# Computed data for point defects in crystals that contain sulfur: maximum gap near the Fermi level and distance to the site's neighbours

All values in the table were calculated with rev-vdW-DF2 in VASP and give the maximum gap near the Fermi level and distance to the site's neighbours of 13 point defects in crystals that contain sulfur.

```
crystal    crystal structure                                             defect  max. gap near the Fermi level (eV)  mean distance to neighbours (Å)
GeSb2Te3S                R3m                         Cl-doped, cell of 28 atoms                               0.220                             3.01
W2Mo2Se7S               P3m1                         Fe-doped, cell of 36 atoms                               0.267                             2.45
PtSnS4                  P3m1                         Bi-doped, cell of 24 atoms                               0.293                             2.71
Pb4Se3S                 Pmm2                                            8.33% I                               0.317                             3.31
Ge4TeSe2S                 Pm                          I-doped, cell of 32 atoms                               0.345                             3.04
WTeS                   P-6m2                         As-doped, cell of 24 atoms                               0.439                             2.58
SnS                     Pnma                                           6.25% In                               0.448                             2.70
WMoSe2S2                P3m1                         As-doped, cell of 24 atoms                               0.671                             2.55
GeS                     Pnma  12.5% Br, +1.2% biaxial strain in the (100) plane                               0.723                             2.86
Ge2SeS                Pmn2_1                                           12.5% As                               0.786                             2.57
Ga2SeS                   R3m                          I-doped, cell of 28 atoms                               0.916                             2.78
AgBiSCl2                Cmcm                         Sn-doped, cell of 30 atoms                               1.087                             3.00
BiSI                    Pnma                         Se-doped, cell of 24 atoms                               1.266                             2.94
```

No clear relation between distance to the site's neighbours and maximum gap near the Fermi level appears in these data. Among these crystals, Se-doped BiSI has the largest maximum gap near the Fermi level, at 1.266 eV, and Cl-doped GeSb2Te3S the smallest maximum gap near the Fermi level, at 0.220 eV. Nearly equal distance to the site's neighbours does not imply similar maximum gap near the Fermi level: Cl-doped GeSb2Te3S and Sn-doped AgBiSCl2 have 3.01 Å and 3.00 Å, but 0.220 eV and 1.087 eV. For the 3 crystals that contain tellurium, the mean maximum gap near the Fermi level is 0.335 eV, compared with 0.677 eV for the rest.